Calculated values of degree of spin polarisation near the Fermi level and formation energy are given for 13 crystals of space group P4/mmm. The calculations used PBE in CP2K. The mean atomic mass column follows directly from each formula and was not calculated.

| crystal | degree of spin polarisation (%) | mean atomic mass (u) | formation energy (eV/atom) |
|---|---|---|---|
| CdFeCo2 | 59 | 71.5 | 0.1249 |
| Mn4CoNi5 | 65 | 57.2 | -0.0737 |
| MnCdO2 | 86 | 49.8 | -1.1256 |
| AlFeNi6 | 48 | 54.4 | -0.2596 |
| Sr2NbVO6 | 61 | 41.5 | -2.8081 |
| MnFe3 | 49 | 55.6 | 0.0749 |
| AlNi6Ru | 24 | 60.0 | -0.1472 |
| InFePd6 | 14 | 101.1 | -0.2579 |
| Fe2CoPd | 53 | 69.3 | -0.0588 |
| MnFePd6 | 12 | 93.7 | -0.2118 |
| Co5Si3Ge2 | 27 | 52.4 | -0.1551 |
| MnIr | 14 | 123.6 | -0.2654 |
| Sr2TaVO6 | 95 | 50.3 | -2.9235 |

As a tendency, a higher mean atomic mass goes with a lower degree of spin polarisation near the Fermi level. For CdFeCo2 and Co5Si3Ge2 the order is different: CdFeCo2 has the higher mean atomic mass (71.5 u versus 52.4 u), while its degree of spin polarisation near the Fermi level (59 %) is higher than that of Co5Si3Ge2 (27 %). Mn4CoNi5 and AlFeNi6 also run against the tendency. The mean atomic mass of Mn4CoNi5 is higher (57.2 u versus 54.4 u), but its degree of spin polarisation near the Fermi level is higher than that of AlFeNi6 (65 % versus 48 %). The highest degree of spin polarisation near the Fermi level belongs to Sr2TaVO6 and the lowest degree of spin polarisation near the Fermi level to MnFePd6.